For 10 crystals of four elements, the mean nearest-neighbour distance and formation energy were computed with rev-vdW-DF2 in VASP, and the results appear in the table. The mean atomic mass in the table was not a result of the calculations. It followed directly from the chemical formula.

| crystal | structure | mean nearest-neighbour distance (Å) | formation energy (eV/atom) | mean atomic mass (u) |
|---|---|---|---|---|
| ZrHf2Te5S | Cm | 2.761 | -0.976 | 124.25 |
| Hf3Te2Se2S2 | C2/m | 2.648 | -1.280 | 112.53 |
| PdPtTeSe3 | Pc | 2.491 | -0.228 | 111.00 |
| ZrMoTe3Se | Pm | 2.716 | -0.568 | 108.16 |
| Cd2Sn2Se3S | Pm | 2.814 | -0.494 | 91.40 |
| TiSn2Se4S2 | P3m1 | 2.632 | -0.642 | 73.92 |
| Sr3Co2Se5Cl2 | I4/mmm | 2.616 | -1.291 | 70.54 |
| TiTaSn2O6 | Pmm2 | 2.046 | -2.358 | 56.22 |
| Al4In2AsN5 | P3m1 | 2.001 | -0.867 | 40.21 |
| AlGa2B3N6 | P3m1 | 1.769 | -0.347 | 23.57 |

Crystals with a larger mean nearest-neighbour distance mostly had a higher mean atomic mass as well. The tendency did not hold for Cd2Sn2Se3S and Hf3Te2Se2S2. Although Cd2Sn2Se3S had the larger mean nearest-neighbour distance, 2.814 Å against 2.648 Å, its mean atomic mass was lower (91.40 u against 112.53 u). Among these crystals, Cd2Sn2Se3S had the largest mean nearest-neighbour distance, at 2.814 Å, and AlGa2B3N6 the smallest, at 1.769 Å.